This table holds mean nearest-neighbour distance and minimum direct gap for 11 films with (101) faces. The calculations used PBEsol as implemented in the unnamed plane-wave code.

```
crystal        crystal structure    film  mean nearest-neighbour distance (Å)  minimum direct gap (eV)
BeO(101)                P4_2/mnm   7.0 Å                                 1.55                      5.5
HfO2(101)               P4_2/nmc  11.7 Å                                 2.06                      4.3
LaNbO4(101)               I4_1/a   9.7 Å                                 1.94                      4.1
ScVO4(101)                I4_1/a   4.4 Å                                 1.75                      3.4
GeO2(101)               P4_12_12   8.2 Å                                 1.76                      3.4
YVO4(101)                 I4_1/a   9.1 Å                                 1.79                      3.1
TiO2(101)               I4_1/amd  14.0 Å                                 1.87                      2.9
Ba3Lu2O6(101)             I4/mmm  12.6 Å                                 2.23                      2.7
Ba3Sc2O6(101)             I4/mmm  12.1 Å                                 2.18                      2.5
Bi2TeO2(101)              I4/mmm   3.8 Å                                 2.31                      1.4
LaZnPO(101)               P4/nmm  10.9 Å                                 2.34                      1.0
```

In most cases, the crystal with the larger mean nearest-neighbour distance has the smaller minimum direct gap. Compare HfO2(101) and YVO4(101). HfO2(101) has a larger mean nearest-neighbour distance (2.06 Å, against 1.79 Å for YVO4(101)), but a larger minimum direct gap (4.3 eV, against 3.1 eV). Across the table, the mean nearest-neighbour distance ranges from 1.55 Å for BeO(101) to 2.34 Å for LaZnPO(101).